# Calculated mean nearest-neighbour distance, minimum optical phonon frequency and density of crystals that contain platinum

In this example we computed the mean nearest-neighbour distance, minimum optical phonon frequency and density of 18 crystals that contain platinum. Every calculation used PET-MAD-S 1.6+D3(BJ) and was run in UPET 0.3.1.

| crystal | structure | mean nearest-neighbour distance (Å) | min. optical phonon at Γ (cm⁻¹) | density (g/cm³) |
|---|---|---|---|---|
| PdPt3S8 | R-3m | 2.384 | 114.21 | 6.93 |
| Rb4TiPtCl12 | P-3m1 | 2.589 | 21.44 | 3.50 |
| TiPtS4 | P2/m | 2.402 | −131.61 | 5.40 |
| HfPtS4 | C2/m | 2.439 | −31.50 | 6.74 |
| ZrPtSi | half-Heusler | 2.634 | 222.36 | 9.28 |
| ZrPtSe2S2 | Pm | 2.479 | 41.24 | 6.35 |
| Pt2SnSe4S2 | C2 | 2.470 | 72.97 | 7.32 |
| HfPtSe4 | C2/m | 2.569 | 31.86 | 8.12 |
| PtO | P4_2/mmc | 2.036 | 148.77 | 13.89 |
| CdPtBr6 | R-3m | 2.525 | −33.24 | 4.61 |
| Rb4TiPtH12 | P-3m1 | 1.997 | 50.59 | 3.61 |
| Tl2Pt4Bi3I3 | Cm | 2.748 | 41.74 | 10.69 |
| TiPt2Se4S2 | Cm | 2.438 | 67.06 | 7.25 |
| PtO2 | CdI2 type | 2.029 | 497.31 | 10.97 |
| ZrTiPt2Si2 | Pmn2_1 | 2.510 | 75.72 | 10.55 |
| CdPtCl6 | R-3m | 2.375 | −44.80 | 3.61 |
| PdPtTe4 | P2_1/c | 2.743 | 38.99 | 9.19 |
| PtSnSe2S2 | Pm | 2.474 | 90.89 | 6.69 |

Next we compared the density with the minimum optical phonon frequency. Crystals with a higher density mostly had a higher minimum optical phonon frequency as well, though not in every case. The trend did not hold for every pair. Tl2Pt4Bi3I3 had the higher density (10.69 g/cm³ against 6.93 g/cm³), yet its minimum optical phonon frequency (41.74 cm⁻¹) was lower than that of PdPt3S8 (114.21 cm⁻¹). Looking down the minimum optical phonon frequency column, we found the largest value for PtO2 (497.31 cm⁻¹) and the smallest for TiPtS4 (−131.61 cm⁻¹). When we read the phonon table, we treated every negative frequency as an imaginary one. An imaginary frequency indicated that the structure was not stable in this form.